### Results for crystals of space group Pm that contain tellurium: lattice parameter b, effective hole mass and effective electron mass

We calculated the lattice parameter b, effective hole mass and effective electron mass of 6 crystals of space group Pm that contain tellurium with rev-vdW-DF2 in Quantum ESPRESSO and give the results in the table.

```
crystal	b (Å)	hole mass (mₑ)	electron mass (mₑ)
Ge3SnTe2Se2	4.1277	0.43	0.2
Ge4TeSe3	3.9747	0.35	0.2
Ge2Sn2TeS3	3.9465	0.34	0.4
Ge8Te4Se3S	4.0542	0.28	0.2
Sn4Te2SeS	4.2922	0.18	0.2
Ge2Bi3SbTe8	4.3395	0.08	0.1
```

In most cases a crystal whose lattice parameter b is larger than another's has an effective electron mass that is smaller.